# Properties of crystals of space group R3m: densities of states near the Fermi level

Calculations with BLYP in SIESTA supplied the densities of states near the Fermi level shown below for 9 crystals of space group R3m. The crystal structures had previously been relaxed with PBEsol. Unlike the other columns, the mean atomic mass comes from the formula rather than from the calculations.

```
crystal     DOS within 0.2 eV of the Fermi level (states/eV per atom)  mean atomic mass (u)
NiCuTeSe                                                         0.57                  82.2
TiTaCN                                                           0.33                  63.7
ZrAgTeSe                                                         0.59                 101.4
Al3In2Sb4N                                                       0.14                  81.2
Ti2NbVN4                                                         0.51                  37.0
SnGeSiC                                                          0.03                  57.9
ZrHf2Nb2N5                                                       0.34                  70.4
CoIr2Ru2                                                         1.12                 129.1
AlB3Sb2N2                                                        0.10                  41.4
```

At one end of the range stands CoIr2Ru2, with a density of states near the Fermi level of 1.12 states/eV per atom. At the other stands SnGeSiC, with 0.03 states/eV per atom. There is a general tendency for the density of states near the Fermi level to be higher in crystals with a higher mean atomic mass. Compared with Ti2NbVN4, Al3In2Sb4N has the higher mean atomic mass (81.2 u against 37.0 u) and yet the lower density of states near the Fermi level (0.14 states/eV per atom against 0.51 states/eV per atom). The 5 crystals that contain nitrogen have a mean density of states near the Fermi level of 0.28 states/eV per atom, against 0.58 states/eV per atom for the others.